Table contents: minimum direct gaps of 10 crystals of space group Fdd2, from r2SCAN calculations performed with VASP 6.6.1. The mean atomic masses listed are formula-based values, not calculation results.

| crystal | minimum direct gap (eV) | mean atomic mass (u) |
|---|---|---|
| Ba3P4 | 0.7 | 76.56 |
| P2Se5 | 0.9 | 65.26 |
| Sr3As4 | 1.1 | 80.36 |
| Sr3P4 | 1.3 | 55.25 |
| Ag2S3 | 1.3 | 62.38 |
| Ca3P4 | 1.3 | 34.88 |
| NaBiS2 | 1.6 | 74.02 |
| P2S5 | 1.8 | 31.75 |
| ZrP2S6 | 2.4 | 38.39 |
| Cs2Se | 2.5 | 114.93 |

Within this table, mean atomic mass does not follow minimum direct gap in any evident way.